Table: estimated Vickers hardness and longitudinal speed of sound of crystals that contain germanium

Calculated estimated Vickers hardness and longitudinal speed of sound for 13 crystals that contain germanium are tabulated here. Method: PET-OMat-S, program: UPET.

| crystal | estimated Vickers hardness (GPa) | longitudinal speed of sound (km/s) |
|---|---|---|
| GeC7 (P-43m) | 43 | 12.39 |
| Ge7Sn5 (R3) | 5 | 4.07 |
| Ge5SnN8 (I-4) | 12 | 6.89 |
| SiGe4Sn3 (P-43m) | 5 | 4.25 |
| Ge7C (P3m1) | 7 | 4.90 |
| GeSn (P3m1) | 4 | 3.77 |
| Ge5Sn2C (R3m) | 6 | 4.45 |
| Ge3C (R3m) | 7 | 5.14 |
| Si3GeC2 (P6_3mc) | 9 | 7.53 |
| SiGe (P2_1) | 7 | 5.39 |
| Si2Ge3Sn (P3m1) | 6 | 5.00 |
| Si14GeC (P3m1) | 9 | 7.99 |
| Si7GeC8 (P3m1) | 27 | 11.14 |

The estimated Vickers hardness and the longitudinal speed of sound tend to rise together, with some exceptions. Ge5SnN8 and Si14GeC run against this: Ge5SnN8 has the higher estimated Vickers hardness (12 GPa against 9 GPa), yet its longitudinal speed of sound is lower, 6.89 km/s against 7.99 km/s. The longitudinal speed of sound ranges from 3.77 km/s for GeSn to 12.39 km/s for GeC7. Crystals that contain tin, 6 in all, show a mean longitudinal speed of sound of 4.74 km/s. For the others the mean is 7.78 km/s.